This table covers 9 films that contain gallium. The surface energy and band gap shown for each were computed with PBEsol, and the runs were done in VASP 6.6.1.

<table>
<tr><th>crystal</th><th>crystal structure</th><th>film</th><th>surface energy (J/m²)</th><th>band gap (eV)</th></tr>
<tr><td>AlGa(010)</td><td>Cm</td><td>5.9 Å</td><td>0.85</td><td>0.0</td></tr>
<tr><td>ZrGaCo2(110)</td><td>Heusler</td><td>8.5 Å</td><td>1.96</td><td>0.0</td></tr>
<tr><td>GaInSb2(010)</td><td>Cm</td><td>11.3 Å</td><td>0.39</td><td>0.0</td></tr>
<tr><td>SrGa4(100)</td><td>I4/mmm</td><td>6.6 Å</td><td>0.82</td><td>0.0</td></tr>
<tr><td>GaInSe2(110)</td><td>P4/mmm</td><td>8.5 Å</td><td>0.33</td><td>0.0</td></tr>
<tr><td>LiGa3(111)</td><td>Cu3Au type</td><td>4.6 Å</td><td>0.60</td><td>0.0</td></tr>
<tr><td>Ga2InB2P5(100)</td><td>I-4m2</td><td>7.2 Å</td><td>0.82</td><td>0.0</td></tr>
<tr><td>GaPd2Sb(100)</td><td>Pmn2_1</td><td>5.6 Å</td><td>1.17</td><td>0.0</td></tr>
<tr><td>Ga3AsP2(100)</td><td>Cmc2_1</td><td>5.8 Å</td><td>0.80</td><td>0.9</td></tr>
</table>

The surface energy spans from 0.33 J/m² for GaInSe2(110) to 1.96 J/m² for ZrGaCo2(110). In this table there is no clear relation between the surface energy and the band gap. The 3 crystals that contain indium have a mean surface energy of 0.51 J/m², and the others one of 1.03 J/m².